# Computed distance to the site's neighbours and change in volume per atom of point defects in crystals that contain cadmium

For 8 point defects in crystals that contain cadmium, the distance to the site's neighbours and change in volume per atom given here come from PBEsol calculations run in VASP 6.6.1.

| crystal | crystal structure | defect | mean distance to neighbours (Å) | change in volume (%) |
|---|---|---|---|---|
| Zn4CdSe5 | R3m | P-doped, cell of 30 atoms | 2.42 | -0.99 |
| CdGeO3 | R-3 | 25% Sb | 2.61 | 7.43 |
| HgCdSe2 | Pmn2_1 | 6.25% Bi | 2.79 | 1.50 |
| Cd2HgS3 | P3m1 | 12.5% In | 2.52 | 1.38 |
| Cd8SeS7 | Cmmm | 14.3% P | 2.69 | 0.01 |
| TiCdH3F3 | Pmmm | 16.7% O | 1.67 | -1.97 |
| SrCd2As2 | P-3m1 | In-doped, cell of 30 atoms | 2.74 | 1.13 |
| ZnCdSnO4 | Imma | In-doped, cell of 28 atoms | 2.20 | -0.02 |

The distance to the site's neighbours of HgCdSe2 with 6.25% Bi, 2.79 Å, is the largest distance to the site's neighbours listed, while that of TiCdH3F3 with 16.7% O, 1.67 Å, is the smallest distance to the site's neighbours. In general, the distance to the site's neighbours is larger where the change in volume per atom is larger. The tendency does not hold for CdGeO3 with 25% Sb and In-doped SrCd2As2. With a larger change in volume per atom (7.43 % against 1.13 %), CdGeO3 with 25% Sb still has a smaller distance to the site's neighbours (2.61 Å against 2.74 Å). The same deviation occurs for Cd2HgS3 with 12.5% In and Cd8SeS7 with 14.3% P. With a change in volume per atom of 1.38 % against 0.01 %, Cd2HgS3 with 12.5% In has the larger change in volume per atom, while its distance to the site's neighbours (2.52 Å) is smaller than that of Cd8SeS7 with 14.3% P (2.69 Å).